Calculations with LDA in VASP give the minimum direct gap and ionisation energy of the 12 films that contain boron shown in the table. These calculations start from structures relaxed with PBE.

```
crystal        crystal structure                     film  minimum direct gap (eV)  ionisation energy (eV)
Ca3BN3(110)               P4/mmm                   10.1 Å                    0.737                     3.1
LiBC(11-20)             P6_3/mmc                    4.1 Å                    0.485                     4.0
AlBAs2(11-20)                R3m                   16.7 Å                    0.660                     4.9
BP(10-10)               wurtzite                   13.9 Å                    1.405                     5.2
B7P5N2(110)                    –   11 Å, N at the surface                    0.814                     5.2
B2PN(11-20)                  R3m                    7.3 Å                    0.768                     5.3
AlBN2(11-20)                P3m1                    8.6 Å                    2.684                     5.4
B7As2P5(110)                   –  11 Å, As at the surface                    1.313                     5.5
AlB2N3(100)                 Imm2                    8.2 Å                    2.571                     6.0
LaBO3(010)                P2_1/m                   10.3 Å                    3.669                     6.7
BN(110)              zinc blende                   10.3 Å                    2.871                     7.0
LiGeBO4(100)                 I-4                    6.8 Å                    3.329                     7.5
```

The ionisation energy and the minimum direct gap tend to rise together: where the ionisation energy is higher, the minimum direct gap is usually larger too. An exception: B2PN(11-20) has a higher ionisation energy than BP(10-10) (5.3 eV and 5.2 eV), but the minimum direct gap of B2PN(11-20), 0.768 eV, is smaller than that of BP(10-10), 1.405 eV.